How films that contain carbon compare in work function and density of states near the Fermi level

Each of the 7 films that contain carbon in this table has its work function and density of states near the Fermi level from a PBEsol calculation run in GPAW. All geometries had first been relaxed with PBE, a different method from the one used here.

```
crystal           crystal structure                    film  work function (eV)  DOS within 0.2 eV of the Fermi level (states/eV per atom)
TaVC(11-20)                    P3m1                   4.5 Å                 3.8                                                       0.93
TiMoC(11-20)                   P3m1                   7.5 Å                 3.6                                                       0.80
NbVC2(110)                   P4/mmm                   6.5 Å                 3.9                                                       0.64
Nb3WC2(10-10)                     –  11 Å, W at the surface                 4.1                                                       0.61
MoC(11-20)                  WC type                   5.8 Å                 4.3                                                       0.58
Si4GeC(010)                      Cm                   5.4 Å                 4.9                                                       0.26
Zr2GaInC2N2(110)                  –  9 Å, Ga at the surface                 4.0                                                       0.26
```

TiMoC(11-20) has the smallest work function in the set, 3.6 eV, while that of Si4GeC(010) is the largest, at 4.9 eV. A larger work function generally goes with a lower density of states near the Fermi level here, although individual crystals may not follow it. One pair that goes against it is MoC(11-20) and Zr2GaInC2N2(110). Although MoC(11-20) has the larger work function, 4.3 eV compared with 4.0 eV, its density of states near the Fermi level of 0.58 states/eV per atom is higher than the 0.26 states/eV per atom of Zr2GaInC2N2(110).